Here I report calculated maximum zone-centre phonon frequency without LO shift, transverse speed of sound and density for 11 crystals that contain boron. All values come from PET-OMat-S calculations carried out in UPET.

```
crystal            max. phonon at Γ, no LO shift (cm⁻¹)  transverse speed of sound (km/s)  density (g/cm³)
Al3B2P5 (R3m)                                     706.3                              4.89            2.493
B3P2N (Imm2)                                      963.2                              7.67            3.105
Al5B2N7 (R3m)                                    1116.8                              5.58            3.228
B4Sb2AsP (Pm)                                     725.0                              4.35            5.286
Ti2SnB (P6_3/mmc)                                 590.8                              3.64            5.785
Fe3CoB4 (Pm)                                      744.9                              4.51            7.079
HfTiB2 (P2_1/m)                                   709.2                              4.22            8.666
TaFe2B4 (Immm)                                    810.2                              4.40            9.282
Rh2B (Pnnm)                                       599.0                              2.52            9.908
MnWB2 (Amm2)                                      732.5                              3.79           11.352
Ta2B (CdI2 type)                                  634.6                              2.55           14.163
```

- In terms of transverse speed of sound, B3P2N (7.67 km/s) and Rh2B (2.52 km/s) mark the two ends of the set.
- In general, the maximum zone-centre phonon frequency without LO shift is higher where the transverse speed of sound is higher, although the trend is not strict.
- An exception: Al3B2P5 has a higher transverse speed of sound than MnWB2 (4.89 km/s against 3.79 km/s), yet its maximum zone-centre phonon frequency without LO shift of 706.3 cm⁻¹ is lower than the 732.5 cm⁻¹ of MnWB2.
- Averaged over the 3 crystals that contain phosphorus, the transverse speed of sound is 5.64 km/s. The remaining crystals average 3.90 km/s.